## Computed density and volume per atom of crystals that contain silicon

Below are 9 crystals that contain silicon. Their density and volume per atom come from PBE calculations carried out in the unnamed plane-wave code. The mean atomic mass needs no calculation beyond the formula itself. A slight overestimate of volume is typical of PBE, so its densities come out slightly too low.

```
crystal	structure	mean atomic mass (u)	density (g/cm³)	volume per atom (Å³)
Si4Cl	P4/mmm	29.6	2.2	22.42
Si3C	Pmn2_1	24.1	2.8	14.52
SiB5	P6/mmm	13.7	2.8	8.23
TiSi2	P6/mmm	34.7	4.1	14.14
NiSi2	P4/mmm	38.3	4.6	13.88
ZrSi2	Fddd	49.1	4.9	16.65
Si2Ge3	P-3m1	54.8	5.2	17.56
Zr2HfSi2	P-3m1	83.4	5.5	25.37
Nb3Si2O	P-6m2	58.5	6.1	15.82
```

The highest density belongs to Nb3Si2O, at 6.1 g/cm³. The lowest belongs to Si4Cl, at 2.2 g/cm³. The mean atomic mass and the density tend to rise together: a higher mean atomic mass usually means a higher density. Si4Cl and SiB5 go against this tendency: Si4Cl has the higher mean atomic mass (29.6 u against 13.7 u), yet its density, 2.2 g/cm³, is lower than that of SiB5, 2.8 g/cm³. Although the atoms of Si4Cl are heavier, it is the less dense of the two. Its atoms take up more room: the volume per atom is 22.42 Å³, against 8.23 Å³ for SiB5. Density is mean atomic mass over volume per atom, so the volume difference outweighs the mass difference.